We calculate the density, shear modulus and volume per atom of 12 crystals of space group P4/mmm with AM05 in VASP 6.6.1, and the table below gives the results.

```
crystal    density (g/cm³)  shear modulus (GPa)  volume per atom (Å³)
HfTaC2               13.90                225.6                 11.45
HfNbC2               10.67                215.9                 11.50
AlRu2Ge               9.52                116.3                 13.16
Al2NiRu               7.09                111.2                 12.52
Sr2TiPbO6             6.37                 81.3                 13.71
Mg2ZrTiO6             3.83                 78.2                 12.30
SrMgO2                4.28                 72.5                 13.96
In2Ir                11.70                 47.5                 19.95
SrMgS2                3.19                 38.1                 22.90
SrMgTe2               4.76                 23.0                 31.99
ScH2F                 1.80                 20.6                 15.19
Li2MgHg               5.34                 19.9                 18.57
```

HfTaC2 has the highest shear modulus in the table, 225.6 GPa, and Li2MgHg has the lowest shear modulus, 19.9 GPa. The shear modulus tends to fall as the volume per atom rises: where the volume per atom is larger, the shear modulus is mostly lower. AlRu2Ge and Mg2ZrTiO6 go against this tendency: AlRu2Ge has the larger volume per atom (13.16 Å³ against 12.30 Å³), yet its shear modulus is higher, 116.3 GPa against 78.2 GPa. We split the table into the 5 crystals that contain magnesium and the others. The mean shear modulus is 46.3 GPa for the first group and 116.9 GPa for the second.